All volume per atom, formation energy and c-axis lattice thermal conductivity at 300 K values for the 16 crystals that contain germanium below were calculated in UPET at the PET-OMAD-S level.

```json
[
  {"crystal": "MgGeN2", "structure": "R-3m", "volume per atom (Å³)": 9.5, "formation energy (eV/atom)": -0.52, "c-axis lattice thermal conductivity at 300 K (W/(m K))": 15.8},
  {"crystal": "MgAl2GeN4", "structure": "I-4", "volume per atom (Å³)": 11.1, "formation energy (eV/atom)": -1.05, "c-axis lattice thermal conductivity at 300 K (W/(m K))": 74.7},
  {"crystal": "MgGa2GeN4", "structure": "I-4", "volume per atom (Å³)": 11.5, "formation energy (eV/atom)": -0.63, "c-axis lattice thermal conductivity at 300 K (W/(m K))": 68.9},
  {"crystal": "ZrGeC2", "structure": "P3m1", "volume per atom (Å³)": 14.1, "formation energy (eV/atom)": 0.25, "c-axis lattice thermal conductivity at 300 K (W/(m K))": 23.6},
  {"crystal": "Si9Ge", "structure": "I-4", "volume per atom (Å³)": 20.3, "formation energy (eV/atom)": 0.00, "c-axis lattice thermal conductivity at 300 K (W/(m K))": 36.8},
  {"crystal": "Si7Ge5", "structure": "P3m1", "volume per atom (Å³)": 21.0, "formation energy (eV/atom)": 0.01, "c-axis lattice thermal conductivity at 300 K (W/(m K))": 26.5},
  {"crystal": "SiGe2", "structure": "I4_1/amd", "volume per atom (Å³)": 21.7, "formation energy (eV/atom)": 0.01, "c-axis lattice thermal conductivity at 300 K (W/(m K))": 35.3},
  {"crystal": "Si3Ge11", "structure": "R3m", "volume per atom (Å³)": 22.1, "formation energy (eV/atom)": 0.01, "c-axis lattice thermal conductivity at 300 K (W/(m K))": 22.0},
  {"crystal": "ZnGeAs2", "structure": "I-42d", "volume per atom (Å³)": 22.4, "formation energy (eV/atom)": -0.13, "c-axis lattice thermal conductivity at 300 K (W/(m K))": 16.3},
  {"crystal": "Si4GeSn", "structure": "I-4m2", "volume per atom (Å³)": 22.5, "formation energy (eV/atom)": 0.08, "c-axis lattice thermal conductivity at 300 K (W/(m K))": 18.1},
  {"crystal": "Ge11Sn3", "structure": "R3m", "volume per atom (Å³)": 25.2, "formation energy (eV/atom)": 0.04, "c-axis lattice thermal conductivity at 300 K (W/(m K))": 8.5},
  {"crystal": "CdAg2GeSe4", "structure": "I-42m", "volume per atom (Å³)": 25.7, "formation energy (eV/atom)": -0.26, "c-axis lattice thermal conductivity at 300 K (W/(m K))": 0.6},
  {"crystal": "GeTe", "structure": "R3m", "volume per atom (Å³)": 26.1, "formation energy (eV/atom)": -0.10, "c-axis lattice thermal conductivity at 300 K (W/(m K))": 5.7},
  {"crystal": "Ge11Pb3", "structure": "R3m", "volume per atom (Å³)": 26.5, "formation energy (eV/atom)": 0.17, "c-axis lattice thermal conductivity at 300 K (W/(m K))": 1.8},
  {"crystal": "ZnCu2GeTe4", "structure": "I-4", "volume per atom (Å³)": 26.8, "formation energy (eV/atom)": -0.13, "c-axis lattice thermal conductivity at 300 K (W/(m K))": 7.8},
  {"crystal": "ZnAg2GeTe4", "structure": "I-4", "volume per atom (Å³)": 29.8, "formation energy (eV/atom)": -0.11, "c-axis lattice thermal conductivity at 300 K (W/(m K))": 1.4}
]
```

At one end of the range stands MgAl2GeN4, whose c-axis lattice thermal conductivity at 300 K of 74.7 W/(m K) is the highest in the table, and at the other end CdAg2GeSe4, with 0.6 W/(m K). The c-axis lattice thermal conductivity at 300 K and the volume per atom tend to move in opposite directions: where the c-axis lattice thermal conductivity at 300 K is higher, the volume per atom is mostly smaller. SiGe2 and MgGeN2 go against this: SiGe2 has the higher c-axis lattice thermal conductivity at 300 K of the two (35.3 W/(m K) against 15.8 W/(m K)), yet its volume per atom is larger (21.7 Å³ against 9.5 Å³). The 3 crystals that contain magnesium have a mean c-axis lattice thermal conductivity at 300 K of 53.1 W/(m K), while the remaining ones average 15.7 W/(m K).